For this table we calculated the band gaps of 10 crystals of space group Cmc2_1, using HSE06@PBE as implemented in GPAW. Before these calculations, the crystal structures had been relaxed with PBEsol. Keep in mind that the mean atomic mass comes from the chemical formula, not from the calculations.

```
crystal    mean atomic mass (u)  band gap (eV)
Al3Sb2P                    59.2          1.870
Ba2YInSe5                  97.0          1.945
Sr2YInSe5                  86.0          2.170
Ca2YInSe5                  75.4          2.253
Ga3P2N                     47.5          2.405
Li2PbO3                    44.8          2.524
YAl2N3                     30.8          3.609
Mg3Se2S                    43.8          3.802
BaSrSi2N4                  42.1          4.114
Si3N2O3                    20.0          4.705
```

Crystals with a larger band gap tend to have a lower mean atomic mass, though not in every case. The trend does not hold for Sr2YInSe5 and Al3Sb2P. Sr2YInSe5 has a larger band gap than Al3Sb2P (2.170 eV and 1.870 eV). Its mean atomic mass of 86.0 u is still higher than the 59.2 u of Al3Sb2P. Not all of these crystals are necessarily makeable, and calculations like these cannot settle that. Some exist only on paper.